Results for films that contain phosphorus: ionisation energy, band gap and electron affinity

For 8 films that contain phosphorus I calculated the ionisation energy, band gap and electron affinity with optB88-vdW, using CP2K 2026.2. The results are in the table. The crystal structures had been relaxed with PBE before these calculations.

```
crystal           crystal structure                    film  ionisation energy (eV)  band gap (eV)  electron affinity (eV)
Sr2ZnCdP2F2(100)                  –  8 Å, Cd at the surface                     3.7           0.43                     3.3
Ga2PN(11-20)                    R3m                   5.3 Å                     5.4           0.62                     4.8
Sr2MgZnP2F2(100)                  –  8 Å, Mg at the surface                     3.7           0.72                     3.0
K3GaP2(110)                    C2/c                  14.6 Å                     3.6           1.00                     2.6
SrZnPF(100)                       –  8 Å, Zn at the surface                     4.1           1.20                     2.9
B6P(0001)                      R-3m                   7.9 Å                     5.6           1.22                     4.4
B2PN(11-20)                     R3m                   5.8 Å                     5.6           1.30                     4.3
Al3As2P(11-20)                 P3m1                   8.0 Å                     5.7           1.37                     4.4
```

There was a general tendency for a higher ionisation energy to go with a larger band gap. Ga2PN(11-20) and K3GaP2(110) did not fit this. The ionisation energy of Ga2PN(11-20) was higher (5.4 eV against 3.6 eV), but its band gap was smaller, 0.62 eV against 1.00 eV.

Of all the crystals in the table, Al3As2P(11-20) came out with the largest band gap, 1.37 eV, while Sr2ZnCdP2F2(100) came out with the smallest band gap, 0.43 eV. The 3 crystals that contain zinc had a mean band gap of 0.78 eV, against 1.10 eV for the rest.